## Bulk modulus, Young's modulus and Poisson's ratio for crystals of space group Amm2

UPET 0.3.1 was used with PET-OMat-S to calculate the bulk modulus, Young's modulus and Poisson's ratio of the 15 crystals of space group Amm2 tabulated below. Mean atomic mass depends only on the formula, so it is listed as given rather than computed.

| crystal | mean atomic mass (u) | bulk modulus (GPa) | Young's modulus (GPa) | Poisson's ratio |
|---|---|---|---|---|
| Ta2W3CN4 | 98.15 | 352.07 | 486 | 0.27 |
| Nb2CrWN4 | 59.71 | 312.10 | 451 | 0.26 |
| MnFe3Co4B4 | 41.79 | 207.57 | 315 | 0.25 |
| MnFe2Co3P3 | 48.48 | 199.36 | 254 | 0.29 |
| Co2Ni2Pd3Pt | 93.70 | 160.23 | 206 | 0.29 |
| ZrTa5NiGe2 | 133.33 | 180.60 | 206 | 0.31 |
| TaNb4W2Mo3 | 120.81 | 216.44 | 186 | 0.36 |
| KHf2BiO6 | 70.11 | 136.16 | 180 | 0.28 |
| GaIn3N4 | 58.78 | 126.41 | 163 | 0.28 |
| Si7Sn | 39.41 | 77.33 | 123 | 0.23 |
| PdPt5SiGe2 | 139.46 | 178.42 | 114 | 0.39 |
| Gd2SiGe | 103.80 | 64.49 | 97 | 0.25 |
| SrZrSi2 | 58.75 | 53.10 | 94 | 0.20 |
| MgZnCd2O4 | 47.31 | 104.56 | 86 | 0.36 |
| Co2CuAg3Sn2 | 92.81 | 89.27 | 57 | 0.39 |

At 486 GPa, the Young's modulus of Ta2W3CN4 is the highest in the table, whereas that of Co2CuAg3Sn2, at 57 GPa, is the lowest. Crystals with a higher bulk modulus generally also have a higher Young's modulus, although the pattern is not without exceptions. TaNb4W2Mo3 and MnFe2Co3P3 go against this tendency. The bulk modulus of TaNb4W2Mo3 is higher (216.44 GPa compared with 199.36 GPa), but its Young's modulus, at 186 GPa, is lower than the 254 GPa of MnFe2Co3P3. Likewise, PdPt5SiGe2 has a higher bulk modulus than KHf2BiO6 (178.42 GPa versus 136.16 GPa), whilst its Young's modulus is lower (114 GPa versus 180 GPa). Splitting the table, the 3 crystals that contain tungsten average 374 GPa in Young's modulus, and the remainder 158 GPa. Whether each of these crystals can be made is not shown by the calculations, and some of them exist only on paper.